### Computed electron affinity, minimum direct gap and ionisation energy across films with (11-20) faces

We report the electron affinity, minimum direct gap and ionisation energy of 13 films with (11-20) faces. The values were obtained from PBE calculations in GPAW 26.7.0. All structures were first relaxed with r2SCAN, a method other than the one used here.

```
crystal          crystal structure              film  electron affinity (eV)  minimum direct gap (eV)  ionisation energy (eV)
Al2GaAs3(11-20)               P3m1             6.0 Å                    4.79                    0.534                   5.173
AlGaBAs3(11-20)               P3m1             7.7 Å                    4.13                    1.012                   4.984
ZnCdSe2(11-20)                P3m1             8.2 Å                    4.01                    1.817                   5.825
CsSbF6(11-20)                  R-3             7.6 Å                    3.83                    5.674                   9.464
MgHgTeSe(11-20)                R3m             6.7 Å                    3.83                    1.464                   5.290
Si3Ge(11-20)                   R3m  11.6 Å, H-capped                    3.62                    0.936                   4.552
Al2InAs3(11-20)               P3m1             4.1 Å                    3.61                    1.970                   5.488
ZnCdTe2(11-20)                P3m1             8.8 Å                    3.52                    1.840                   5.357
Mg2PCl(11-20)                P-6m2            11.2 Å                    3.34                    1.651                   4.900
HgCdTe2(11-20)                 R3m             4.7 Å                    3.31                    1.786                   5.092
Na2PdC2(11-20)               P-3m1             8.9 Å                    3.02                    0.713                   3.726
SiGe3(11-20)                   R3m   6.0 Å, H-capped                    2.97                    1.593                   4.523
BaS(11-20)               NiAs type             6.6 Å                    2.33                    1.544                   3.827
```

CsSbF6(11-20) shows the highest ionisation energy, 9.464 eV. At the other end, Na2PdC2(11-20) has the lowest ionisation energy, 3.726 eV. There is a tendency for the ionisation energy to be higher where the minimum direct gap is larger. A departure from this pattern appears for SiGe3(11-20) and Al2GaAs3(11-20). The minimum direct gap is larger for SiGe3(11-20) (1.593 eV) than for Al2GaAs3(11-20) (0.534 eV), yet the ionisation energy is lower for SiGe3(11-20) (4.523 eV) than for Al2GaAs3(11-20) (5.173 eV).